# Calculated volumes per atom of crystals that contain gallium

Calculations with MACE-MPA-0+D3(BJ) in MACE yield the volumes per atom of 16 crystals that contain gallium, which the table collects. Only the mean atomic mass comes from the formula. It is not an outcome of the calculations.

| crystal | volume per atom (Å³) | mean atomic mass (u) |
|---|---|---|
| Ga2In8As8PN (C2) | 25.602 | 85 |
| AlGaSbAs (P3m1) | 25.527 | 73 |
| AlGaS3 (Pmn2_1) | 22.582 | 39 |
| Ga2Tl2Se3S (P3m1) | 26.440 | 102 |
| Al2Ga3N5 (R3m) | 11.016 | 33 |
| Ga2InSbAs2 (P3m1) | 26.836 | 88 |
| GaCuI4 (P2/m) | 30.296 | 107 |
| GaS (P-6m2) | 22.058 | 51 |
| Ga2SeS (R3m) | 23.492 | 63 |
| GaB3P2N2 (Pmm2) | 13.626 | 24 |
| LuGaIn2O6 (R3) | 12.207 | 57 |
| Ga2TeS2 (I4_1md) | 25.679 | 66 |
| AlGa4N5 (I-4m2) | 11.209 | 38 |
| Ga3In5Se8 (P3m1) | 28.064 | 88 |
| Lu2AlGaO6 (P-6m2) | 11.549 | 54 |
| GaInSbAs (Cm) | 28.743 | 95 |

As a tendency, the volume per atom is larger in those crystals whose mean atomic mass is higher. LuGaIn2O6 and AlGaS3 go against this tendency: LuGaIn2O6 has the higher mean atomic mass of the two (57 u against 39 u), yet its volume per atom, 12.207 Å³, is smaller than that of AlGaS3, 22.582 Å³. Averaged over the 4 crystals that contain nitrogen, the volume per atom is 15.363 Å³. Over the remaining crystals it is 23.623 Å³. The largest volume per atom in the table belongs to GaCuI4, the smallest volume per atom to Al2Ga3N5.